Change in volume per atom and density of states near the Fermi level for nitrogen-doped crystals that contain carbon

I ran r2SCAN calculations in VASP for 20 nitrogen-doped crystals that contain carbon, and the table gives the resulting change in volume per atom and density of states near the Fermi level.

```
crystal     crystal structure                     defect  change in volume (%)  DOS within 0.4 eV of the Fermi level (states/eV per atom)
SiC                        Pm  N-doped, cell of 24 atoms                  3.07                                                       0.03
Hf2Al4C5                 R-3m  N-doped, cell of 33 atoms                 -0.96                                                       0.07
ZrHfAl4C5                 R3m  N-doped, cell of 33 atoms                 -0.93                                                       0.08
Si7C                    P-4m2  N-doped, cell of 32 atoms                 -0.20                                                       0.08
WC                    WC type  N-doped, cell of 36 atoms                 -0.22                                                       0.11
Si3C                   Pmn2_1  N-doped, cell of 32 atoms                 -0.27                                                       0.12
Si5GeC4                    Cm  N-doped, cell of 30 atoms                 -0.51                                                       0.13
ZrHfC2                 P4/mmm  N-doped, cell of 32 atoms                 -0.46                                                       0.13
Hf3TiC4                 Pm-3m  N-doped, cell of 32 atoms                 -0.39                                                       0.14
HfTiC2                   R-3m  N-doped, cell of 28 atoms                 -0.47                                                       0.14
NbSiC2                   P3m1  N-doped, cell of 36 atoms                 -0.51                                                       0.16
Si4Ge2SnC3               P3m1  N-doped, cell of 30 atoms                 -0.15                                                       0.19
HfTa2Nb2C5                R3m  N-doped, cell of 30 atoms                 -0.12                                                       0.29
TiTaC2                   R-3m  N-doped, cell of 28 atoms                 -0.34                                                       0.29
HfTaAlC                 P-3m1  N-doped, cell of 32 atoms                 -0.38                                                       0.30
TiMoC2                   R-3m  N-doped, cell of 28 atoms                 -0.11                                                       0.32
Nb2C                     Pnma  N-doped, cell of 24 atoms                 -0.56                                                       0.34
Nb2PC                P6_3/mmc  N-doped, cell of 32 atoms                 -0.20                                                       0.35
TaC                    P6_3mc  N-doped, cell of 32 atoms                 -0.39                                                       0.36
Ti3WC2                   Ima2  N-doped, cell of 24 atoms                 -0.77                                                       0.58
```

N-doped SiC shows the lowest density of states near the Fermi level (0.03 states/eV per atom), and N-doped Ti3WC2 the highest (0.58 states/eV per atom). I see no clear relation between the density of states near the Fermi level and the change in volume per atom in this table.